### Calculated mean nearest-neighbour distance and work function of films with (11-20) faces

Listed here are 9 films with (11-20) faces with their mean nearest-neighbour distance and work function, calculated with PBEsol in GPAW 26.7.0.

```json
[
  {"crystal": "LuB2(11-20)", "crystal structure": "P6/mmm", "film": "11.3 Å", "mean nearest-neighbour distance (Å)": 2.0333, "work function (eV)": 3.5},
  {"crystal": "Ba3Ge8Sn7(11-20)", "crystal structure": "–", "film": "8 Å, Ge at the surface", "mean nearest-neighbour distance (Å)": 2.9033, "work function (eV)": 3.5},
  {"crystal": "SrSi2(11-20)", "crystal structure": "CdI2 type", "film": "9.9 Å", "mean nearest-neighbour distance (Å)": 2.6675, "work function (eV)": 3.5},
  {"crystal": "TiMoC(11-20)", "crystal structure": "P3m1", "film": "4.5 Å", "mean nearest-neighbour distance (Å)": 2.0245, "work function (eV)": 3.6},
  {"crystal": "HfSn(11-20)", "crystal structure": "–", "film": "8 Å, Hf at the surface", "mean nearest-neighbour distance (Å)": 2.9669, "work function (eV)": 3.7},
  {"crystal": "Al3Cd2B10(11-20)", "crystal structure": "–", "film": "8 Å, Cd at the surface", "mean nearest-neighbour distance (Å)": 1.9162, "work function (eV)": 4.4},
  {"crystal": "NiAuPdSn(11-20)", "crystal structure": "P3m1", "film": "6.0 Å", "mean nearest-neighbour distance (Å)": 2.5046, "work function (eV)": 4.7},
  {"crystal": "IrRu(11-20)", "crystal structure": "R-3m", "film": "8.1 Å", "mean nearest-neighbour distance (Å)": 2.5711, "work function (eV)": 4.7},
  {"crystal": "CoNiSi4(11-20)", "crystal structure": "R-3m", "film": "7.5 Å", "mean nearest-neighbour distance (Å)": 2.3055, "work function (eV)": 5.0}
]
```

We find no clear link between the mean nearest-neighbour distance and the work function here.